Crystals that contain tungsten: computed band gaps

The following band gaps of 9 crystals that contain tungsten were calculated with Quantum ESPRESSO 7.5 at the LDA level. The geometries were relaxed with PBE+D3(BJ) prior to these calculations. Mean atomic masses are taken from the formulas, not from the calculations. Calculations with LDA usually underestimate band gaps compared with measurement. Whether all of these crystals can be made is beyond what such calculations show. A few exist only as computed structures.

| crystal | mean atomic mass (u) | band gap (eV) |
|---|---|---|
| VW2MoS8 (Pmm2) | 64.3 | 0.000 |
| WMoS4 (Pmma) | 68.0 | 0.697 |
| WS2 (R3m) | 82.7 | 0.830 |
| NbW3Se2S6 (P3m1) | 82.9 | 0.000 |
| WMoSe4 (P-3m1) | 99.3 | 0.718 |
| Re2W2Se5S3 (P3m1) | 102.6 | 0.000 |
| WMoTe2Se2 (P3m1) | 115.5 | 0.347 |
| NbW3Te4Se4 (Pm) | 122.6 | 0.000 |
| W2Te3Se (P3m1) | 138.2 | 0.549 |

Knowing the band gap of a crystal here says little about its mean atomic mass.